This table holds calculated values of the formation energy and net spin moment per atom for 11 crystals that contain vanadium. All calculations used PBE and were run in VASP.

| crystal | structure | formation energy (eV/atom) | net moment per atom (μB) |
|---|---|---|---|
| VOsC2 | Pnma | 0.361 | 0.000 |
| VCuAu2 | Fmmm | 0.056 | 0.000 |
| V3Mo3C4 | Amm2 | −0.035 | 0.000 |
| V2Co9W | R3m | −0.140 | 0.001 |
| Zr3V2MnB6 | Immm | −0.233 | 0.000 |
| V9Co3Ge7 | P-6 | −0.252 | 0.000 |
| LuVAl6Fe5 | Imm2 | −0.348 | 0.506 |
| VCrRh2B2 | P-62m | −0.420 | 0.000 |
| Cs2VBiO4 | C2 | −1.577 | 0.250 |
| VSO5 | Pnma | −1.751 | 0.143 |
| HfV3O8 | Pmm2 | −2.548 | 0.250 |

As a rule, the net spin moment per atom tends to be smaller where the formation energy is higher. Compare V2Co9W and VCrRh2B2: V2Co9W has a higher formation energy, −0.140 eV/atom against −0.420 eV/atom, and still its net spin moment per atom of 0.001 μB is larger than the 0.000 μB of VCrRh2B2.